Density, elastic constant C12 and elastic constant C13 of crystals of space group R3m

I ran MACE-MPA-0 calculations in MACE for 16 crystals of space group R3m. The table gives their density, elastic constant C12 and elastic constant C13.

```
crystal      density (g/cm³)  C12 (GPa)  C13 (GPa)
Ta2Nb2C3                11.1     212.60      190.2
TaNb2Co8Mo              10.2     176.05      164.3
NbSi4C5                  3.9     124.72      105.0
AlCoCu2                  7.3      89.68       84.8
Zn6CdO7                  5.6      89.63       81.9
Zn5Cd2O7                 5.8      82.28       79.3
Al5B2As5P2               3.5      63.01       52.5
AlGa7As6N2               5.1      60.77       46.1
GaBAsP                   4.5      56.79       42.7
CoAuSe2                  7.9      53.31       54.0
Al3Ga4InAs8              4.6      47.42       36.3
Al4Sb2AsP                3.7      44.65       42.0
Zn7Se3S4                 4.5      43.29       35.6
CdZnS2                   4.3      40.23       36.2
InAlSb2                  4.9      30.43       26.1
Cd4Te2SeS                5.2      29.12       24.9
```

Crystals with a higher elastic constant C13 mostly have a higher elastic constant C12 as well. It is a tendency, not a strict rule. Compare CoAuSe2 with AlGa7As6N2. CoAuSe2 has the higher elastic constant C13 of the two, 54.0 GPa against 46.1 GPa. Its elastic constant C12 is still lower, 53.31 GPa against 60.77 GPa.